**Crystals of space group P3m1: minimum direct gaps**

For 13 crystals of space group P3m1, the minimum direct gaps given here were calculated with WC, using ABINIT. All structures used here were previously relaxed with PBE. Unlike the other columns, the mean atomic mass is obtained from the formula alone and not from the calculations.

```
crystal     minimum direct gap (eV)  mean atomic mass (u)
GeSn2Te2Se                     0.36                107.37
AlInAs2                        0.26                 72.91
GaAlAs2                        0.49                 61.64
HfSiC2                         1.16                 57.65
ScAlAs2                        1.60                 55.45
AlBAs2                         0.25                 46.91
Na3Li3Sb2                      0.85                 41.66
CaTiSeO2                       1.36                 39.78
CaZnO2                         1.52                 34.36
MgZnO2                         1.62                 30.42
CaTiSO2                        1.90                 30.40
Si4SnC5                        2.16                 29.11
TiSiC2                         1.23                 24.99
```

Crystals with a larger minimum direct gap tend, on the whole, to have a lower mean atomic mass. An exception is GaAlAs2 compared with AlBAs2: its minimum direct gap is larger, 0.49 eV against 0.25 eV, yet its mean atomic mass, 61.64 u, is higher than the 46.91 u of AlBAs2. Separating the 4 crystals that contain arsenic from the others gives mean minimum direct gap values of 0.65 eV and 1.35 eV respectively. The minimum direct gap ranges from 0.25 eV for AlBAs2 to 2.16 eV for Si4SnC5.